Below are 11 crystals that contain tin. Their band gap, density and mean nearest-neighbour distance come from PBE+D3 calculations carried out in GPAW.

| crystal | band gap (eV) | density (g/cm³) | mean nearest-neighbour distance (Å) |
|---|---|---|---|
| SnS2 (CdI2 type) | 1.369 | 4.4 | 2.59 |
| SnS2 (P6_3mc) | 1.215 | 4.3 | 2.59 |
| SnC (P3m1) | 0.785 | 6.7 | 2.19 |
| SnSe2 (CdI2 type) | 0.534 | 5.8 | 2.73 |
| Mg2Sn (antifluorite) | 0.000 | 3.6 | 2.91 |
| SnS2 (P6_3/mmc) | 0.000 | 4.5 | 2.63 |
| SiGeSn2 (P-4m2) | 0.000 | 4.9 | 2.64 |
| AuSn (R-3m) | 0.000 | 11.7 | 2.85 |
| Li2SnPb (P4/mmm) | 0.000 | 6.8 | 3.00 |
| NaSn2 (I4/mmm) | 0.000 | 5.3 | 3.18 |
| AuSn2 (fluorite) | 0.000 | 9.5 | 2.91 |

The largest mean nearest-neighbour distance belongs to NaSn2, at 3.18 Å. The smallest belongs to SnC, at 2.19 Å. Comparing any two crystals, the one with the larger band gap usually has the smaller mean nearest-neighbour distance. SnSe2 and SnS2 (P6_3/mmc) go against this tendency: SnSe2 has the larger band gap (0.534 eV against 0.000 eV), yet its mean nearest-neighbour distance, 2.73 Å, is larger than that of SnS2 (P6_3/mmc), 2.63 Å.